**Table of transverse speed of sound and density for crystals that contain carbon**

Here you'll find 6 crystals that contain carbon. For each, the transverse speed of sound and density were calculated with optB86b-vdW in VASP.

<table>
<tr><th>crystal</th><th>structure</th><th>transverse speed of sound (km/s)</th><th>density (g/cm³)</th></tr>
<tr><td>SiC</td><td>zinc blende</td><td>7.632</td><td>3.2</td></tr>
<tr><td>VC</td><td>rock salt</td><td>6.138</td><td>5.9</td></tr>
<tr><td>ZrRu3C</td><td>Pm-3m</td><td>4.064</td><td>10.0</td></tr>
<tr><td>ZrTaC2</td><td>P4/mmm</td><td>4.463</td><td>10.3</td></tr>
<tr><td>TaC</td><td>zinc blende</td><td>2.641</td><td>11.5</td></tr>
<tr><td>TaC</td><td>rock salt</td><td>3.937</td><td>14.4</td></tr>
</table>

The density ranges from 3.2 g/cm³ for SiC up to 14.4 g/cm³ for TaC (rock salt). Crystals with a higher density tend to have a lower transverse speed of sound. Not every pair fits. The density of ZrTaC2 is higher than that of ZrRu3C (10.3 g/cm³ against 10.0 g/cm³), and still the transverse speed of sound of ZrTaC2 is higher (4.463 km/s against 4.064 km/s).